Computed formation energy, band gap, volume per atom and density of selected crystals that contain cadmium

We computed the formation energy, band gap, volume per atom and density of 8 crystals that contain cadmium with PBE in the unnamed code. The values are listed below.

```json
[
  {"crystal": "MgCdSn2PbS5 (Amm2)", "formation energy (eV/atom)": -0.621, "band gap (eV)": 0.00, "volume per atom (Å³)": 23.7, "density (g/cm³)": 5.2},
  {"crystal": "Mg2ZnCd3Se2S4 (P3m1)", "formation energy (eV/atom)": -0.893, "band gap (eV)": 1.48, "volume per atom (Å³)": 25.3, "density (g/cm³)": 4.0},
  {"crystal": "Ba2Cd2BiAsF2 (P2_1/m)", "formation energy (eV/atom)": -1.795, "band gap (eV)": 0.40, "volume per atom (Å³)": 25.8, "density (g/cm³)": 6.6},
  {"crystal": "Zn4Cd2Te3S3 (Cm)", "formation energy (eV/atom)": -0.546, "band gap (eV)": 0.47, "volume per atom (Å³)": 26.5, "density (g/cm³)": 5.0},
  {"crystal": "Cd4SeS3 (Amm2)", "formation energy (eV/atom)": -0.646, "band gap (eV)": 0.79, "volume per atom (Å³)": 26.9, "density (g/cm³)": 4.8},
  {"crystal": "CdTe (rock salt)", "formation energy (eV/atom)": -0.283, "band gap (eV)": 0.00, "volume per atom (Å³)": 28.7, "density (g/cm³)": 6.9},
  {"crystal": "Zn3CdTe4 (P-43m)", "formation energy (eV/atom)": -0.454, "band gap (eV)": 0.88, "volume per atom (Å³)": 31.1, "density (g/cm³)": 5.5},
  {"crystal": "Cd2Hg2Te3Se (R3m)", "formation energy (eV/atom)": -0.324, "band gap (eV)": 0.00, "volume per atom (Å³)": 34.9, "density (g/cm³)": 6.5}
]
```

The volume per atom is largest for Cd2Hg2Te3Se (34.9 Å³) and smallest for MgCdSn2PbS5 (23.7 Å³). Looking down the table, one sees that the volume per atom mostly follows the formation energy: crystals with a higher formation energy usually have a larger volume per atom. A comparison of MgCdSn2PbS5 with Ba2Cd2BiAsF2 runs against this tendency: MgCdSn2PbS5 has a higher formation energy (−0.621 eV/atom against −1.795 eV/atom), and yet its volume per atom, 23.7 Å³, is smaller than the 25.8 Å³ of Ba2Cd2BiAsF2. If the table is split into the 4 crystals that contain tellurium and the others, the mean volume per atom is 30.3 Å³ for the first group and 25.4 Å³ for the second. Band gaps calculated with PBE are usually smaller than measured ones.